# Table of crystals of three elements with entropy at 298 K and maximum zone-centre phonon frequency without LO shift

I computed entropy at 298 K and maximum zone-centre phonon frequency without LO shift for 7 crystals of three elements with PBEsol, using VASP. The results are in the table.

```
crystal,entropy at 298 K (J/(K·mol of atoms)),"max. phonon at Γ, no LO shift (cm⁻¹)"
LuAsO4 (I4_1/amd),20,867.37
MgGeO3 (R-3),14,686.41
Hf2TiC3 (P-3m1),17,685.74
VRuN (P4/nmm),22,610.32
TiNbMo2 (Heusler),31,275.44
CaPd2Ge2 (I4/mmm),37,235.42
MgPdSb (half-Heusler),36,226.46
```

Where the entropy at 298 K is higher, the maximum zone-centre phonon frequency without LO shift is mostly lower. One exception: LuAsO4 has a higher entropy at 298 K than MgGeO3, 20 J/(K·mol of atoms) against 14 J/(K·mol of atoms), but its maximum zone-centre phonon frequency without LO shift is higher, 867.37 cm⁻¹ against 686.41 cm⁻¹.